This table covers 10 crystals of space group P-6m2. The transverse speed of sound, elastic constant C12 and formation energy shown for each were computed with PBEsol, and the runs were done in the unnamed code.

```
crystal,transverse speed of sound (km/s),C12 (GPa),formation energy (eV/atom)
LuGaIn2O6,2.751,163,-2.107
Ta3WN4,3.827,211,-1.079
Ta4NbN5,4.277,213,-1.334
ZrTaCu2,1.963,131,0.235
AlGaIn2Se6,1.892,69,-0.460
Sr2NiCuSb2,2.318,58,-0.673
HfNb2WN4,3.913,206,-1.123
Fe7Ru,4.472,198,0.002
Mg2TeSe,2.400,42,-1.013
Co3Ge2,2.939,169,-0.159
```

The elastic constant C12 is highest for Ta4NbN5, with 213 GPa, and lowest for Mg2TeSe, with 42 GPa. Crystals with a higher transverse speed of sound mostly have a higher elastic constant C12 as well, though the trend is not strict. One exception is Fe7Ru, with a transverse speed of sound of 4.472 km/s and an elastic constant C12 of 198 GPa, compared with Ta3WN4, with a transverse speed of sound of 3.827 km/s and an elastic constant C12 of 211 GPa. Its transverse speed of sound is higher, but its elastic constant C12 is lower. If we split the table, the 3 crystals that contain nitrogen come to a mean elastic constant C12 of 210 GPa, compared with 119 GPa for the remaining ones.